**Calculated density and volume per atom of crystals that contain gold**

For 17 crystals that contain gold, the density and volume per atom were calculated in GPAW with r2SCAN. The results are tabulated here. Unlike the other columns, the mean atomic mass follows directly from the formula.

```
crystal,structure,mean atomic mass (u),density (g/cm³),volume per atom (Å³)
AuBr,zinc blende,138,7.7,30.0
Au2HgSnTe2S2,Fmm2,129,7.5,28.7
Au3AsSe4,I-42m,123,7.9,25.8
NaAuBr2,R-3m,95,6.2,25.4
SrAuAs,P6_3/mmc,120,8.0,24.9
Ba2Au2CS,P-6m2,119,8.1,24.2
CuAgAu4Sn6,P3m1,139,10.4,22.3
InCuAu2Bi,P3m1,156,12.2,21.2
InAuO,P4_222,109,8.8,20.7
InAuPdSb,F-43m,135,11.0,20.5
Ag3Au3Sn2,R3m,144,12.4,19.3
Mg2AuGe,F-43m,80,7.1,18.6
NaAu3,Fm-3m,153,13.8,18.5
Au2PdSn,Heusler,155,14.2,18.1
Ag3Au,Cu3Au type,130,12.4,17.4
AuMo,CsCl type,146,14.5,16.7
AuPt,WC type,196,19.6,16.6
```

A higher density mostly goes with a smaller volume per atom in this table. One case against the trend: for Ba2Au2CS the density is 8.1 g/cm³ and the volume per atom is 24.2 Å³, for Mg2AuGe the density is 7.1 g/cm³ and the volume per atom is 18.6 Å³. The higher density here comes with the larger volume per atom. Ba2Au2CS takes more room per atom than Mg2AuGe and is still denser. Its atoms average 119 u, those of Mg2AuGe 80 u, and this settles it. For AuBr the volume per atom is 30.0 Å³, the largest volume per atom listed. For AuPt it is 16.6 Å³, the smallest volume per atom listed.